## Crystals that contain hafnium: formation energy and band gap

This table holds calculated values for 13 crystals that contain hafnium. It gives their formation energy and band gap. vdW-DF2 in SIESTA was used.

| crystal | structure | formation energy (eV/atom) | band gap (eV) |
|---|---|---|---|
| Zr2HfTiSi4 | Pm | −0.5607 | 0.00 |
| Zr2HfGeO8 | Cm | −3.1613 | 2.53 |
| HfTaC2 | R-3m | −0.8706 | 0.00 |
| Hf2In2O7 | C2/m | −2.7326 | 2.13 |
| HfTi2CN2 | P3m1 | −1.5968 | 0.00 |
| HfTi2GeO8 | Cm | −2.9747 | 2.24 |
| BaSrHfTiO6 | Pmm2 | −3.6728 | 2.34 |
| Sr2ZrHfO6 | Pmna | −3.7845 | 3.51 |
| BaSrZrHfO6 | Pmmm | −3.7627 | 3.28 |
| ZrHfPb2O6 | Cm | −2.8700 | 2.73 |
| Ba3Hf2SnO9 | P4/mmm | −3.4126 | 1.44 |
| HfIn2SiO7 | Cm | −2.5069 | 2.09 |
| Hf8O13 | R-3 | −3.4370 | 0.58 |

The mean band gap is 2.29 eV for the crystals that contain oxygen. There are 10 of them. The mean for all other crystals is 0.00 eV. Crystals with a larger band gap mostly have a lower formation energy. Compare ZrHfPb2O6 and Hf8O13. ZrHfPb2O6 has a larger band gap, 2.73 eV against 0.58 eV. Yet its formation energy is higher, −2.8700 eV/atom against −3.4370 eV/atom. Some of these crystals exist only on paper. Calculations of this kind do not show which ones can be made.